Electron affinity, mean nearest-neighbour distance, surface energy and minimum direct gap of films that contain selenium

We calculated electron affinity, mean nearest-neighbour distance, surface energy and minimum direct gap for 9 films that contain selenium. All values come from r2SCAN calculations carried out in VASP.

| crystal | crystal structure | film | electron affinity (eV) | mean nearest-neighbour distance (Å) | surface energy (J/m²) | minimum direct gap (eV) |
|---|---|---|---|---|---|---|
| KHgSe(001) | C2/m | 21.7 Å | 2.4 | 2.942 | 0.17 | 1.14 |
| PtSnSe(001) | P2_13 | 12.7 Å | 4.6 | 2.529 | 0.90 | 0.69 |
| ZnCdSe2(11-20) | P3m1 | 8.3 Å | 3.9 | 2.463 | 0.29 | 2.21 |
| MgCd2Te2Se(010) | Cm | 9.0 Å | 3.7 | 2.647 | 0.32 | 2.25 |
| Pb3Se2S(001) | Immm | 19.2 Å | 4.1 | 2.949 | 0.40 | 0.52 |
| RuSe2(001) | Pa-3 | 12.0 Å | 4.4 | 2.425 | 1.05 | 0.79 |
| SrSe(110) | rock salt | 8.8 Å | 1.9 | 3.018 | 0.80 | 2.46 |
| Zn2CdSeS2(100) | I-4m2 | 9.9 Å | 3.8 | 2.365 | 0.47 | 2.19 |
| NaInSe2(11-20) | R-3m | 9.9 Å | 3.7 | 2.710 | 0.47 | 1.45 |

In minimum direct gap, the table spans from Pb3Se2S(001), at 0.52 eV, up to SrSe(110), at 2.46 eV. There is a general tendency for a larger minimum direct gap to go with a smaller electron affinity. The comparison of ZnCdSe2(11-20) with KHgSe(001) runs against the tendency: the minimum direct gap of ZnCdSe2(11-20) is larger (2.21 eV against 1.14 eV), whereas its electron affinity is larger (3.9 eV against 2.4 eV).